# Computed mean nearest-neighbour distance, effective hole mass and band gap for sheets that contain tin

The data set covers 8 sheets that contain tin. For each of them it gives the mean nearest-neighbour distance, effective hole mass and band gap, calculated with LDA using SIESTA.

```
crystal             form  mean nearest-neighbour distance (Å)  hole mass (mₑ)  band gap (eV)
PtSnSe2S2       2 layers                                 2.46           0.563            0.8
SnS2        single layer                                 2.57           0.427            1.4
ZrSn2S6     single layer                                 2.56           0.313            0.7
HfSnO3      single layer                                 2.08           1.401            3.5
GeSn2Se3S3      2 layers                                 2.56           0.460            0.4
GeSnBi4Te8      2 layers                                 3.03           0.244            0.5
TiSn2S6         2 layers                                 2.49           0.321            0.3
Sn3PbO4     single layer                                 2.21           3.663            2.5
```

At the top end of the effective hole mass range stands Sn3PbO4 with 3.663 mₑ. The bottom end is GeSnBi4Te8 with 0.244 mₑ. Sorting by effective hole mass brings out a trend: the mean nearest-neighbour distance is mostly smaller where the effective hole mass is larger, even if not in every case. For SnS2 and ZrSn2S6 the tendency is reversed: effective hole mass 0.427 mₑ against 0.313 mₑ, mean nearest-neighbour distance 2.57 Å against 2.56 Å, so SnS2 has the larger effective hole mass but the larger mean nearest-neighbour distance. A mean effective hole mass of 0.417 mₑ is found for the 5 crystals that contain sulfur, and one of 1.769 mₑ for all others.